### Mean nearest-neighbour distance and surface energy of films that contain yttrium

Below are mean nearest-neighbour distance and surface energy for 11 films that contain yttrium. The values come from PET-OMAD-S calculations run in UPET.

| crystal | crystal structure | film | mean nearest-neighbour distance (Å) | surface energy (J/m²) |
|---|---|---|---|---|
| YSe(001) | rock salt | 17.1 Å | 2.7989 | 0.48 |
| YGa3(111) | Cu3Au type | 12.2 Å | 2.9078 | 0.96 |
| Li3YBi2(10-10) | P-3m1 | 8.1 Å | 2.8575 | 0.84 |
| Y2Al3SiSn(010) | Cm | 10.3 Å | 2.7183 | 1.12 |
| YSc2InN4(100) | I-4m2 | 9.3 Å | 2.2108 | 1.02 |
| YScN2(110) | P4/mmm | 4.7 Å | 2.1770 | 1.04 |
| NaYS2(11-20) | R-3m | 4.0 Å | 2.5956 | 0.72 |
| YScAlN3(11-20) | P3m1 | 8.0 Å | 2.0696 | 2.23 |
| Y5AuTe4(001) | I4/m | 9.1 Å | 2.9093 | 0.51 |
| YN(110) | rock salt | 6.9 Å | 2.2173 | 2.16 |
| YTi2Ga4(101) | I4/mmm | 4.2 Å | 2.6111 | 1.42 |

As a rule, where the mean nearest-neighbour distance is larger, the surface energy is lower. YTi2Ga4(101) and YSc2InN4(100) go against this. YTi2Ga4(101) has the larger mean nearest-neighbour distance (2.6111 Å against 2.2108 Å), yet its surface energy is higher: 1.42 J/m² against 1.02 J/m².